Crystals of space group Imm2 that contain sulfur: minimum direct gaps

The table lists the minimum direct gaps of 13 crystals of space group Imm2 that contain sulfur, calculated with HSE06 in VASP. All structures were first relaxed with r2SCAN, a method other than the one used here. The mean atomic mass follows from the formula alone and does not come from the calculations.

| crystal | minimum direct gap (eV) | mean atomic mass (u) |
|---|---|---|
| Hg3SeS2 | 0.178 | 124.1 |
| Hg7SeS6 | 0.243 | 119.7 |
| Lu4Cu4Se7S | 2.438 | 96.2 |
| Cd2HgSeS2 | 1.207 | 94.8 |
| Cd3SeS2 | 1.860 | 80.1 |
| ZnCd2SeS2 | 2.161 | 72.2 |
| Al4Cu4Se7S | 2.003 | 59.2 |
| Mg2CdSe2S | 3.077 | 58.5 |
| MgZn2Se2S | 2.900 | 57.5 |
| Zn3SeS2 | 2.964 | 56.5 |
| Al2SeS2 | 2.167 | 39.4 |
| Mg3SeS2 | 3.987 | 36.0 |
| Mg7SeS6 | 3.988 | 31.5 |

The mean atomic mass mostly decreases as the minimum direct gap increases, so a larger minimum direct gap usually means a lower mean atomic mass. Lu4Cu4Se7S and Al4Cu4Se7S run against this tendency. Lu4Cu4Se7S has the larger minimum direct gap of the two (2.438 eV against 2.003 eV), yet its mean atomic mass is higher (96.2 u against 59.2 u). Mg2CdSe2S and Al2SeS2 likewise run against the tendency. With 3.077 eV, Mg2CdSe2S has a larger minimum direct gap than Al2SeS2, which has 2.167 eV. Nevertheless, the mean atomic mass of Mg2CdSe2S is higher: 58.5 u versus 39.4 u. The minimum direct gap is largest for Mg7SeS6 and smallest for Hg3SeS2. The mean minimum direct gap is 0.543 eV among the 3 crystals that contain mercury and 2.755 eV among the others.